The table below lists ionisation energy, electron affinity and minimum direct gap for 10 films that contain oxygen, all calculated with PBEsol in GPAW 26.7.0. Structures come from an earlier relaxation with r2SCAN.

| crystal | crystal structure | film | ionisation energy (eV) | electron affinity (eV) | minimum direct gap (eV) |
|---|---|---|---|---|---|
| GeO2(001) | P4_12_12 | 5.4 Å | 7.75 | 5.4 | 2.40 |
| ZnWO4(001) | P2/c | 12.3 Å | 7.72 | 5.2 | 2.83 |
| ZnO(10-10) | wurtzite | 11.4 Å | 5.82 | 5.0 | 0.86 |
| Ag2CO3(001) | P2_1/m | 4.9 Å | 5.72 | 4.3 | 1.85 |
| Ga2O3(0001) | R-3c | 9.0 Å | 6.86 | 4.1 | 2.86 |
| HfO2(001) | Pbca | 10.1 Å | 7.29 | 4.0 | 3.35 |
| MgZnO2(11-20) | P3m1 | 6.5 Å | 5.79 | 3.6 | 2.20 |
| NaReO4(101) | I4_1/a | 9.8 Å | 7.10 | 3.4 | 3.75 |
| NaNO2(100) | Imm2 | 7.1 Å | 5.51 | 3.1 | 2.56 |
| BaGeO3(001) | P2_12_12_1 | 19.3 Å | 5.15 | 1.8 | 3.44 |

GeO2(001) comes out with the highest ionisation energy, 7.75 eV. The lowest ionisation energy belongs to BaGeO3(001), at 5.15 eV. On the whole, crystals with a larger electron affinity also have a higher ionisation energy, though not every pair follows this. Compare Ag2CO3(001) with NaReO4(101): electron affinity is 4.3 eV and 3.4 eV, ionisation energy is 5.72 eV and 7.10 eV. So Ag2CO3(001) has the larger electron affinity but the lower ionisation energy. ZnO(10-10) also goes against the trend when compared with HfO2(001). It has the larger electron affinity, 5.0 eV to 4.0 eV, and still its ionisation energy of 5.82 eV is lower than the 7.29 eV found for HfO2(001).